For 14 crystals that contain cadmium, the effective hole mass, formation energy, effective electron mass and band gap were calculated with PBEsol using VASP, and the results are given below. Measured band gaps are usually larger than those calculated with PBEsol.

```
crystal	structure	hole mass (mₑ)	formation energy (eV/atom)	electron mass (mₑ)	band gap (eV)
ZnCd3TeSe2S	Cm	0.171	-0.527	0.1	0.54
Mg2ZnCdS3O	Pm	0.626	-1.261	0.2	1.22
Cs2CdSnBr5Cl	Amm2	0.218	-1.384	0.3	0.47
Mg3Zn6Cd3Se8S4	Cm	0.381	-0.796	0.1	1.14
Mg2Cd5S7	R3m	0.451	-0.844	0.2	1.33
MgHfCdGeO6	R3	2.052	-2.397	0.3	2.99
CdPbSb4O12	P-31m	1.415	-1.495	0.3	1.77
MgGa2In2CdO8	Pm	1.868	-1.839	0.2	1.22
Cd4SeS3	P-43m	0.234	-0.600	0.1	0.84
Zn3Cd4HgTe8	C2	0.128	-0.348	0.1	0.59
SrCdSn2O6	R3	2.165	-1.919	0.2	1.66
Be2Cd3Te5	R3m	0.241	-0.281	0.1	1.05
MgCdHgTe3	Imm2	0.164	-0.438	0.1	0.59
CdBiS2I	C2/m	0.847	-0.543	0.3	1.50
```

For most crystals in the table, a higher formation energy is accompanied by a smaller effective hole mass. Against this tendency, the effective hole mass of CdBiS2I (0.847 mₑ) is larger than that of Cs2CdSnBr5Cl (0.218 mₑ), even though the formation energy of CdBiS2I (−0.543 eV/atom) is higher than that of Cs2CdSnBr5Cl (−1.384 eV/atom). A mean formation energy of −1.782 eV/atom is obtained for the 5 crystals that contain oxygen, compared with −0.640 eV/atom for the others.